The table below lists 8 crystals of space group P31m that contain sulfur with their lattice parameter a and elastic constant C12, all calculated with PET-OMAD-S in UPET 0.3.1.

```
crystal         a (Å)  C12 (GPa)
Hg3Pb3TeSe2S3  7.2790         22
Zn2CdSn3Se3S3  6.9648         26
Mg6Te2SeS3     7.3190         38
Ca3Zn2CdSe3S3  7.4061         40
Zn6Te2SeS3     6.8919         45
Cd6TeSe2S3     7.3662         45
Zn3Hg3TeSe2S3  7.1125         46
Zn2CdHg3Se3S3  7.1298         49
```

Comparing the elastic constant C12 with the lattice parameter a across the table shows no clear pattern.